## Calculated mean nearest-neighbour distance and density of crystals of space group Cmmm that contain palladium

The table lists the mean nearest-neighbour distance and density of 13 crystals of space group Cmmm that contain palladium, which we calculate with PBE in VASP 6.6.1. The mean atomic mass does not come from the calculations: it follows from the formula.

```
crystal,mean atomic mass (u),mean nearest-neighbour distance (Å),density (g/cm³)
MgPdF4,34.45,2.0536,4.43
Ni3PdSi8,42.26,2.3720,4.95
CoPd3Si8,50.24,2.3960,5.44
CaZn4Pd,68.00,2.7126,6.33
MgPd3,85.89,2.7630,9.14
Fe4PdRu,71.81,2.4724,9.20
Co3Pd,70.80,2.5772,9.66
SrPd4Pt,118.06,2.7796,10.30
Cu2AuPdSn2,111.32,2.6921,10.30
Ag3Pd,107.51,2.8801,10.45
CuPd3,95.70,2.7232,10.90
SrPd3Pt2,132.84,2.7826,11.62
FeNiPdPt,104.01,2.6018,12.62
```

The mean nearest-neighbour distance tends to rise with the mean atomic mass: where the mean atomic mass is higher, the mean nearest-neighbour distance is mostly larger too. The tendency does not hold for Cu2AuPdSn2 and MgPd3. Although Cu2AuPdSn2 has the higher mean atomic mass of the two, 111.32 u against 85.89 u, its mean nearest-neighbour distance of 2.6921 Å is smaller than the 2.7630 Å of MgPd3. The mean nearest-neighbour distance ranges from 2.0536 Å for MgPdF4 to 2.8801 Å for Ag3Pd.